## Computed effective electron mass, mean nearest-neighbour distance and effective hole mass of sheets that contain gallium

Using the unnamed code with PBE+D3(BJ), the effective electron mass, mean nearest-neighbour distance and effective hole mass were calculated for 10 sheets that contain gallium, and the table below presents them side by side.

```json
[
  {"crystal": "Ga3TlGe4Te4", "form": "single layer", "electron mass (mₑ)": 0.05, "mean nearest-neighbour distance (Å)": 2.547, "hole mass (mₑ)": 0.2},
  {"crystal": "GaTeCl", "form": "3 layers", "electron mass (mₑ)": 0.32, "mean nearest-neighbour distance (Å)": 2.353, "hole mass (mₑ)": 0.3},
  {"crystal": "GaInSe3", "form": "single layer", "electron mass (mₑ)": 0.15, "mean nearest-neighbour distance (Å)": 2.504, "hole mass (mₑ)": 0.5},
  {"crystal": "ZnGa2S4", "form": "2 layers", "electron mass (mₑ)": 0.19, "mean nearest-neighbour distance (Å)": 2.284, "hole mass (mₑ)": 0.6},
  {"crystal": "GaInTe2", "form": "2 layers", "electron mass (mₑ)": 0.29, "mean nearest-neighbour distance (Å)": 2.696, "hole mass (mₑ)": 1.3},
  {"crystal": "GaInTeSe", "form": "3 layers", "electron mass (mₑ)": 0.15, "mean nearest-neighbour distance (Å)": 2.638, "hole mass (mₑ)": 1.3},
  {"crystal": "Ga2TeSe", "form": "3 layers", "electron mass (mₑ)": 0.14, "mean nearest-neighbour distance (Å)": 2.512, "hole mass (mₑ)": 1.4},
  {"crystal": "GaInSe2", "form": "4 layers", "electron mass (mₑ)": 0.13, "mean nearest-neighbour distance (Å)": 2.571, "hole mass (mₑ)": 1.7},
  {"crystal": "GaSe", "form": "3 layers", "electron mass (mₑ)": 0.13, "mean nearest-neighbour distance (Å)": 2.460, "hole mass (mₑ)": 1.8},
  {"crystal": "Ga2SeS", "form": "4 layers", "electron mass (mₑ)": 0.19, "mean nearest-neighbour distance (Å)": 2.393, "hole mass (mₑ)": 4.3}
]
```

Ga2SeS stands out with an effective hole mass of 4.3 mₑ, the largest in the table, while the effective hole mass of Ga3TlGe4Te4, at 0.2 mₑ, is the smallest. In this table, the effective hole mass and the effective electron mass show no clear relation to each other.